Point defects in crystals that contain carbon: calculated maximum shift of a host atom, density of states near the Fermi level, defect formation energy and outward shift of the neighbours

What follows is a table of 15 point defects in crystals that contain carbon together with their maximum shift of a host atom, density of states near the Fermi level, defect formation energy and outward shift of the neighbours, each value calculated with PBEsol in VASP.

```
crystal     crystal structure                                                                                         defect  max. shift of a host atom (Å)  DOS within 0.4 eV of the Fermi level (states/eV per atom)  defect formation energy (eV)  mean outward shift of neighbours (Å)
Hf4C3N                  Pm-3m                                                              N-on-C antisite, cell of 32 atoms                           0.01                                                        0.2                         -2.08                                  0.01
Si5Ge2SnC4                 Cm                                              Sn-on-Si antisite (site 1 of 5), cell of 24 atoms                           0.29                                                        0.2                          0.59                                  0.21
Ti4C3N                  Pm-3m                                                              C-on-N antisite, cell of 32 atoms                           0.01                                                        0.2                          2.21                                  0.00
ZrHfCN                   R-3m                                                            Hf-on-Zr antisite, cell of 32 atoms                           0.03                                                        0.2                         -0.14                                 -0.02
Zr2CS                P6_3/mmc                                                              C-on-S antisite, cell of 32 atoms                           0.14                                                        0.2                          3.86                                 -0.14
LaC2                   I4/mmm                                                                   La vacancy, cell of 23 atoms                           0.09                                                        0.3                          5.11                                  0.07
Zr6CN5                   Cmmm                                                C-on-N antisite (site 2 of 3), cell of 24 atoms                           0.03                                                        0.3                          1.85                                 -0.01
HfNbC2                   R-3m                                                                    C vacancy, cell of 27 atoms                           0.11                                                        0.3                          0.69                                  0.08
Hf2Ti2CN3                 R3m                                                     Hf vacancy (next to 6 N), cell of 31 atoms                           0.08                                                        0.3                          3.60                                  0.08
TiTa2NbC4                 R3m                                              Ti-on-Ta antisite (site 2 of 2), cell of 32 atoms                           0.02                                                        0.3                         -0.88                                 -0.02
HfTi2CN2                 P3m1  N vacancy (next to 3 Hf and 3 Ti), +2.4% biaxial strain in the (0001) plane, cell of 23 atoms                           0.11                                                        0.3                          3.06                                  0.07
Ti4CN3                   Cmmm                                                C-on-N antisite (site 1 of 2), cell of 32 atoms                           0.02                                                        0.3                          2.01                                 -0.01
TaC                 NiAs type                                                                    C vacancy, cell of 35 atoms                           0.08                                                        0.5                          1.28                                  0.07
MoSiC2                  P-4m2                                                            Si-on-Mo antisite, cell of 32 atoms                           0.12                                                        0.6                         -1.67                                 -0.11
V2AlC                P6_3/mmc                                                                    C vacancy, cell of 31 atoms                           0.02                                                        0.6                          2.59                                  0.00
```

Looking at the outward shift of the neighbours column, the Sn-on-Si antisite in Si5Ge2SnC4 stands at the top with 0.21 Å, whereas the C-on-S antisite in Zr2CS, at -0.14 Å, has the smallest outward shift of the neighbours of the table. In this table, outward shift of the neighbours and maximum shift of a host atom show no clear relation to each other.

The workflow considers neutral defects only, with energies for atoms taken from or given to the pure elements.